# Calculated ionisation energy, electron affinity and band gap of films that contain hafnium

My calculations with TPSS in VASP 6.6.1 gave the ionisation energy, electron affinity and band gap of the 6 films that contain hafnium shown in the table. The crystal structures used here had already been relaxed with PBEsol.

\begin{tabular}{lrrrrr}
\hline
crystal & crystal structure & film & ionisation energy (eV) & electron affinity (eV) & band gap (eV) \\
\hline
HfO2(001) & P2\_1/c & 5.2 Å & 7.1 & 2.53 & 4.60 \\
HfTiO4(100) & Pmn2\_1 & 5.8 Å & 7.6 & 3.34 & 4.28 \\
Y2HfGeO7(010) & Cm & 13.9 Å & 5.6 & 1.69 & 3.95 \\
ZrHfO4(110) & I4\_1/a & 7.1 Å & 5.8 & 2.09 & 3.69 \\
Hf3Se2O4(101) & – & 9 Å, Se at the surface & 5.9 & 4.48 & 1.40 \\
HfTiTeO3(001) & – & 7 Å, Te at the surface & 5.1 & 4.59 & 0.56 \\
\hline
\end{tabular}

At the top of the range for band gap is HfO2(001) with 4.60 eV, and at the bottom is HfTiTeO3(001) with 0.56 eV. Crystals with a larger band gap mostly have a higher ionisation energy as well, though this is a tendency and not a strict rule. I noticed at least one case that does not fit. With 3.95 eV, the band gap of Y2HfGeO7(010) is larger than the 1.40 eV of Hf3Se2O4(101), but the ionisation energy of Y2HfGeO7(010) is lower, at 5.6 eV against 5.9 eV.